For 20 point defects in crystals that contain oxygen, we calculated the maximum gap near the Fermi level and maximum atomic spin moment with HSE06 in the unnamed code, and the results are collected in the table below.

| crystal | crystal structure | defect | max. gap near the Fermi level (eV) | max. spin moment of an atom (μB) |
|---|---|---|---|---|
| LiNbO3 | R3c | 7.14% Te | 2.81 | 0.161 |
| TiO2 | I4_1/amd | Bi-doped, cell of 30 atoms | 1.88 | 0.167 |
| NbGaO4 | C2/m | Pb-doped, cell of 36 atoms | 2.34 | 0.210 |
| In2Si2O7 | C2/m | Ge-doped, cell of 33 atoms | 2.64 | 0.280 |
| BeO | P4_2/mnm | P-doped, cell of 32 atoms | 3.70 | 0.305 |
| CaTiGeO5 | C2/c | Ga-doped, cell of 32 atoms | 3.42 | 0.337 |
| ZnGa2O4 | spinel | Se-doped, cell of 28 atoms | 2.04 | 0.368 |
| LuVO4 | I4_1/amd | 4.17% P | 1.47 | 0.369 |
| MgAl2O4 | Cmcm | Cd-doped, cell of 70 atoms | 5.43 | 0.395 |
| Ba3V2O8 | R-3m | 3.12% P | 1.69 | 0.423 |
| CaTa4O11 | P6_322 | Zr-doped, cell of 32 atoms | 2.96 | 0.442 |
| SnO2 | rutile | 12.5% P | 0.75 | 0.567 |
| LaAlO3 | R-3c | Ti-doped, cell of 40 atoms | 3.23 | 0.711 |
| LaVO4 | P2_1/c | Sn-doped, cell of 24 atoms | 2.49 | 0.797 |
| Ga4CdO7 | C2/c | Ga vacancy (site 2 of 2), cell of 23 atoms | 2.48 | 0.820 |
| In2O3 | R-3c | 3.57% Au | 1.65 | 0.942 |
| NiO | R-3m | Si-doped, cell of 64 atoms | 1.71 | 1.706 |
| NiMoO4 | P2/c | F-doped, cell of 24 atoms | 1.76 | 1.746 |
| HfO2 | P4_2/nmc | 12.5% Co | 2.64 | 3.313 |
| MnNiHO3 | Cmc2_1 | Au-doped, cell of 24 atoms | 3.26 | 3.451 |

For these crystals, knowing the maximum gap near the Fermi level gives little indication of the maximum atomic spin moment.